## Computed transverse speed of sound, Poisson's ratio and Young's modulus in a set of crystals that contain niobium

For 9 crystals that contain niobium, the transverse speed of sound, Poisson's ratio and Young's modulus were calculated with MACE-MPA-0, using MACE. The results are given in the following table.

```
crystal            transverse speed of sound (km/s)  Poisson's ratio  Young's modulus (GPa)
LaNbPb2O6 (C2/m)                              2.217            0.327                  101.0
Ti3NbAl12 (Im-3m)                             4.058            0.279                  157.0
TiNbIr2O8 (Cmmm)                              3.045            0.352                  198.1
TaNbC2 (Pm)                                   2.829            0.365                  220.0
NbCrO4 (Cmmm)                                 4.211            0.312                  237.1
Nb2W3 (Fmmm)                                  2.676            0.342                  279.4
NbWMo3 (Fmm2)                                 3.045            0.341                  287.9
ZrNbC2 (P4/nmm)                               5.053            0.243                  447.1
TiTaNbC3 (Imm2)                               4.798            0.233                  515.6
```

The data indicate that a lower Poisson's ratio is usually found alongside a higher transverse speed of sound. Compared with LaNbPb2O6, TiNbIr2O8 has a higher transverse speed of sound, 3.045 km/s against 2.217 km/s. Its Poisson's ratio, however, is higher: 0.352 against 0.327. The transverse speed of sound ranges from 2.217 km/s for LaNbPb2O6 to 5.053 km/s for ZrNbC2.